For 13 crystals with the wurtzite structure I ran PBE calculations in VASP 6.6.1 to get the volume per atom and density. The values are in the table. The mean atomic mass is fixed by the formula, so it is not part of the calculated results.

\begin{tabular}{lrrr}
\hline
crystal & volume per atom (Å³) & mean atomic mass (u) & density (g/cm³) \\
\hline
KSr & 111.9 & 63.36 & 0.9 \\
CdI & 43.4 & 119.66 & 4.6 \\
SnSe & 34.8 & 98.84 & 4.7 \\
BeTe & 22.7 & 68.31 & 5.0 \\
NbSb & 22.2 & 107.33 & 8.0 \\
CaF & 22.0 & 29.54 & 2.2 \\
YF & 20.8 & 53.95 & 4.3 \\
BSe & 16.7 & 44.89 & 4.5 \\
ZrC & 15.4 & 51.62 & 5.6 \\
TaN & 13.2 & 97.48 & 12.3 \\
WC & 12.7 & 97.93 & 12.8 \\
FeO & 11.9 & 35.92 & 5.0 \\
OsH & 8.9 & 95.62 & 17.8 \\
\hline
\end{tabular}

Of all rows, KSr shows the largest volume per atom, at 111.9 Å³. The smallest volume per atom belongs to OsH, at 8.9 Å³. Crystals with a higher density mostly have a smaller volume per atom, though not in every case.

One exception is BeTe: its density is higher than that of BSe (5.0 g/cm³ against 4.5 g/cm³), yet its volume per atom is larger (22.7 Å³ against 16.7 Å³). For BeTe the mean atomic mass is 68.31 u, against 44.89 u for BSe. This is why BeTe is denser, even with its larger volume per atom. CdI and CaF likewise do not fit. I get a higher density for CdI (4.6 g/cm³) than for CaF (2.2 g/cm³), and still the volume per atom of CdI (43.4 Å³) is larger than that of CaF (22.0 Å³). Although CdI takes more room per atom than CaF, it comes out denser, because its atoms average 119.66 u while those of CaF average 29.54 u.